Calculated volume per atom, density and minimum direct gap of crystals of four elements

The table lists the volume per atom, density and minimum direct gap of 13 crystals of four elements, calculated with PBEsol in VASP 6.6.1. The column for mean atomic mass is taken from the formula of each crystal rather than calculated.

| crystal | structure | volume per atom (Å³) | density (g/cm³) | minimum direct gap (eV) | mean atomic mass (u) |
|---|---|---|---|---|---|
| Sc2AlAs2P | P-6m2 | 26.26 | 3.138 | 0.37 | 49.6 |
| Na4PdPtC4 | P-3m1 | 18.02 | 4.067 | 0.53 | 44.2 |
| YScBN3 | Imm2 | 11.60 | 4.456 | 0.76 | 31.1 |
| Al2Ga2GeO8 | Cm | 10.45 | 4.817 | 3.00 | 30.3 |
| AlGa2InAs4 | P-42m | 24.06 | 5.012 | 0.43 | 72.6 |
| V2AuSbO7 | C2 | 14.78 | 5.439 | 1.85 | 48.4 |
| ZnGa6SiN8 | Pm | 11.11 | 5.829 | 1.64 | 39.0 |
| Ca2ZnWO6 | Fm-3m | 12.02 | 5.878 | 2.85 | 42.5 |
| LaTaSi2O8 | I-4m2 | 11.75 | 5.934 | 3.16 | 42.0 |
| YSc2In2N5 | Cm | 12.39 | 6.415 | 1.32 | 47.8 |
| NaLiTa2O6 | P4/mmm | 12.24 | 6.618 | 2.28 | 48.8 |
| Sr3Hf2SnO9 | P4/mmm | 13.64 | 7.165 | 3.37 | 58.8 |
| SrTaNO2 | C2/m | 13.10 | 7.973 | 1.10 | 62.9 |

Across the table the volume per atom ranges from 10.45 Å³ for Al2Ga2GeO8 to 26.26 Å³ for Sc2AlAs2P. The mean atomic mass mostly follows the volume per atom. A crystal whose volume per atom is larger usually also has a higher mean atomic mass. The tendency does not hold for Na4PdPtC4 and NaLiTa2O6. With a volume per atom of 18.02 Å³ against 12.24 Å³, Na4PdPtC4 still has a mean atomic mass of 44.2 u, which is lower than the 48.8 u of NaLiTa2O6. Averaged over the 3 crystals that contain aluminium, the volume per atom is 20.26 Å³. For the rest it is 13.06 Å³.